## Computed elastic constant C13 and mean nearest-neighbour distance of crystals of space group P4/mmm

This table covers 12 crystals of space group P4/mmm. For each crystal it gives elastic constant C13 and mean nearest-neighbour distance, as calculated with SevenNet-0 in SevenNet. A calculated crystal need not be one that can be made. Several of these exist only on paper.

| crystal | C13 (GPa) | mean nearest-neighbour distance (Å) |
|---|---|---|
| LiBi | 20.49 | 3.18 |
| TiAl | 101.54 | 2.83 |
| MnPd | 141.44 | 2.71 |
| Al2CoCu | 111.06 | 2.50 |
| NiRuSi4 | 144.48 | 2.39 |
| Zr2CN | 125.97 | 2.33 |
| AgHgO | 52.52 | 2.28 |
| SrCaSn2O6 | 77.00 | 2.21 |
| Sc3GaN4 | 142.03 | 2.19 |
| Ba2TiRuO6 | 110.48 | 2.18 |
| TaCrN2 | 218.65 | 2.15 |
| Mn6GaPbC2 | 84.29 | 2.11 |

The elastic constant C13 is highest for TaCrN2 (218.65 GPa). It is lowest for LiBi (20.49 GPa). The mean nearest-neighbour distance does not follow the elastic constant C13 in any clear way here. Averaged over the 3 crystals that contain nitrogen, the elastic constant C13 is 162.22 GPa. Averaged over the others, it is 93.70 GPa.